### Calculated net spin moments per atom of crystals that contain vanadium

The following data cover 11 crystals that contain vanadium. Their net spin moments per atom were calculated with r2SCAN, using VASP 6.6.1. The structures used had previously been relaxed with PBE+U. The mean atomic mass is not a calculated result but follows from the formula.

```json
[
  {"crystal": "Li5VO5 (C2/c)", "mean atomic mass (u)": 15.06, "net moment per atom (μB)": 0.00},
  {"crystal": "BaVCuF7 (C2)", "mean atomic mass (u)": 38.48, "net moment per atom (μB)": 0.00},
  {"crystal": "Ta2V2Mn2O9 (P-3c1)", "mean atomic mass (u)": 47.84, "net moment per atom (μB)": 0.00},
  {"crystal": "Ba3CaV2O9 (P6_3/mmc)", "mean atomic mass (u)": 46.53, "net moment per atom (μB)": 0.00},
  {"crystal": "SrVBO5 (P3_121)", "mean atomic mass (u)": 28.67, "net moment per atom (μB)": 0.00},
  {"crystal": "Ca2V3Ag2O10 (I4/mmm)", "mean atomic mass (u)": 35.81, "net moment per atom (μB)": 0.03},
  {"crystal": "Mg6VO8 (I4/mmm)", "mean atomic mass (u)": 21.65, "net moment per atom (μB)": 0.07},
  {"crystal": "Sr2VGe2O8 (P4bm)", "mean atomic mass (u)": 38.42, "net moment per atom (μB)": 0.08},
  {"crystal": "Na2VSiO5 (P4/nmm)", "mean atomic mass (u)": 22.78, "net moment per atom (μB)": 0.11},
  {"crystal": "V2MnTl2O8 (P4bm)", "mean atomic mass (u)": 53.35, "net moment per atom (μB)": 0.23},
  {"crystal": "V3AgO6 (P2)", "mean atomic mass (u)": 35.67, "net moment per atom (μB)": 0.40}
]
```

The mean atomic mass of Ca2V3Ag2O10, 35.81 u, is close to that of V3AgO6, 35.67 u. Their net spin moments per atom, however, are 0.03 μB and 0.40 μB. No clear pattern links the mean atomic mass to the net spin moment per atom in these data.